# Crystals of space group P4/mbm that contain boron and their calculated density, lattice parameter c and volume per atom

The following table holds calculated values. It gives the density, lattice parameter c and volume per atom for 11 crystals of space group P4/mbm that contain boron. The calculations used PBEsol in VASP. The mean atomic mass is not a result of the calculations. It follows from the formula of each crystal.

| crystal | density (g/cm³) | mean atomic mass (u) | c (Å) | volume per atom (Å³) |
|---|---|---|---|---|
| YB2C2 | 4.481 | 26.9 | 3.51 | 10.0 |
| MnCr2B2 | 7.021 | 36.1 | 2.84 | 8.5 |
| LaB2C2 | 5.410 | 36.9 | 3.91 | 11.3 |
| MnFeB | 7.927 | 40.5 | 4.12 | 8.5 |
| Nb2MnB2 | 7.903 | 52.5 | 3.28 | 11.0 |
| MnMo2B2 | 8.609 | 53.7 | 3.14 | 10.4 |
| FeMo2B2 | 8.756 | 53.9 | 3.14 | 10.2 |
| Nb3B2 | 8.036 | 60.1 | 3.27 | 12.4 |
| MnW2B2 | 14.171 | 88.8 | 3.16 | 10.4 |
| Hf3B2 | 13.053 | 111.4 | 3.45 | 14.2 |
| Ta3B2 | 15.116 | 112.9 | 3.27 | 12.4 |

Crystals with a higher mean atomic mass mostly have a higher density as well. LaB2C2 and MnCr2B2 form an exception. LaB2C2 has the higher mean atomic mass of the two, with 36.9 u against 36.1 u. Its density, however, is lower, with 5.410 g/cm³ against 7.021 g/cm³.

LaB2C2 has heavier atoms than MnCr2B2. One might expect it to be denser. Yet its volume per atom is 11.3 Å³, while that of MnCr2B2 is 8.5 Å³. Because density is mean atomic mass over volume per atom, the extra room makes LaB2C2 less dense. In the series MnCr2B2 7.021 g/cm³, MnMo2B2 8.609 g/cm³, MnW2B2 14.171 g/cm³, one element is replaced by the next one down its group. The density increases with each step. Ta3B2 has the highest density in the table, at 15.116 g/cm³. YB2C2 has the lowest, at 4.481 g/cm³.